Calculations with HSEsol in VASP gave the band gaps shown here. The set covers 9 crystals of three elements. Structures come from an earlier relaxation with HSE06. Mean atomic mass comes from the formula, not from the calculations.

| crystal | band gap (eV) | mean atomic mass (u) |
|---|---|---|
| Ba2HfSe4 (I4/mmm) | 1.1 | 109.9 |
| NbCoGe (half-Heusler) | 1.6 | 74.8 |
| ZnMoO4 (P2/c) | 3.7 | 37.6 |
| InBiO3 (Cm) | 3.6 | 74.4 |
| Mg6SeS5 (P-62m) | 4.1 | 32.1 |
| BiVO4 (I4_1/amd) | 3.8 | 54.0 |
| ZrGeO3 (cubic perovskite) | 2.5 | 42.4 |
| Cd6SeS5 (P-62m) | 1.3 | 76.1 |
| Ba4SO3 (Cmce) | 3.1 | 78.7 |

A larger band gap usually goes with a lower mean atomic mass in this table. The trend fails for InBiO3 against ZrGeO3. Band gap: 3.6 eV and 2.5 eV. Mean atomic mass: 74.4 u and 42.4 u. The mean atomic mass of InBiO3 is higher despite the larger band gap.